# Crystals that contain cadmium: net spin moments per atom

For 8 crystals that contain cadmium, we worked out the net spin moments per atom. The method was mBJ, and the program was VASP. The table shows the values. The crystal structures were relaxed with PBEsol before these calculations. Unlike the other columns, the mean atomic mass is not calculated. It is taken from the formula.

| crystal | structure | mean atomic mass (u) | net moment per atom (μB) |
|---|---|---|---|
| MnCdTe2 | R3m | 105.6 | 1.25 |
| MnCdTe2 | Cm | 105.6 | 0.00 |
| CdCuGeO4 | Pmc2_1 | 44.7 | 0.14 |
| MgCr4CdSe8 | F-43m | 69.7 | 0.86 |
| Cr2CdSe4 | spinel | 76.0 | 0.86 |
| CdFeC2O6 | R-3 | 28.8 | 0.40 |
| CdCoF4 | Cmmm | 41.2 | 0.50 |
| MnCdCu4Si2Se8 | Pm | 69.3 | 0.31 |

In the table, the net spin moment per atom ranges from 0.00 μB for MnCdTe2 (Cm) to 1.25 μB for MnCdTe2 (R3m). So MnCdTe2 (R3m) has the largest net spin moment per atom and MnCdTe2 (Cm) the smallest net spin moment per atom. In this table, the net spin moment per atom and the mean atomic mass do not seem to be related.